Calculated substitution energy and density of states near the Fermi level of point defects in crystals that contain nickel

The table lists 17 point defects in crystals that contain nickel with their substitution energy and density of states near the Fermi level. All values were calculated with PBEsol in VASP 6.6.1.

```
crystal,crystal structure,defect,substitution energy (eV),DOS within 0.4 eV of the Fermi level (states/eV per atom)
FeCoNiPt,Pmmm,"Al-doped, cell of 32 atoms",-1.501,0.822
NiSi2,I4/mmm,"Co-doped, −0.75% biaxial strain in the (001) plane, cell of 24 atoms",-0.754,0.258
CaMgNi4,F-43m,"Au-doped, cell of 24 atoms",-0.576,0.874
Zr4Ni2N,Fd-3m,"Ti-doped, cell of 28 atoms",-0.064,0.988
CoNiSi4,R-3m,"Al-doped, cell of 24 atoms",0.072,0.225
CoNi2Si6,Immm,"Fe-doped, cell of 36 atoms",0.093,0.176
Al2Ni,I4/mmm,"Ga-doped, cell of 27 atoms",0.158,0.281
Al5Ni2,P6_3/mmc,"Fe-doped, cell of 28 atoms",0.193,0.352
In3Ni2,P-3m1,"Au-doped, cell of 30 atoms",0.242,0.329
NiS2,Pa-3,"Se-doped, cell of 24 atoms",0.257,0.705
Al2Ni3,P4/mmm,"Cu-doped, cell of 40 atoms",0.337,0.623
Ni,fcc,"Au-doped, cell of 27 atoms",0.624,1.506
Ni4CuAuSn2,R-3m,"Fe-doped, cell of 32 atoms",0.736,0.573
NbNi3,Pmmn,"Mo-doped, cell of 32 atoms",0.832,0.682
Mn2CoNiSb2,R3m,"Pb-doped, cell of 24 atoms",1.466,0.465
NiPdSi,P-62m,"Zn-doped, cell of 27 atoms",2.023,0.373
Al4CoNi3,Im-3m,"B-doped, cell of 32 atoms",2.123,0.553
```

Knowing the density of states near the Fermi level of a crystal here gives no clear hint about its substitution energy. The 4 crystals that contain silicon have a mean density of states near the Fermi level of 0.258 states/eV per atom. The other crystals have a mean of 0.673 states/eV per atom.

Defect energies are given for neutral defects. The reference for exchanged atoms is the pure elements.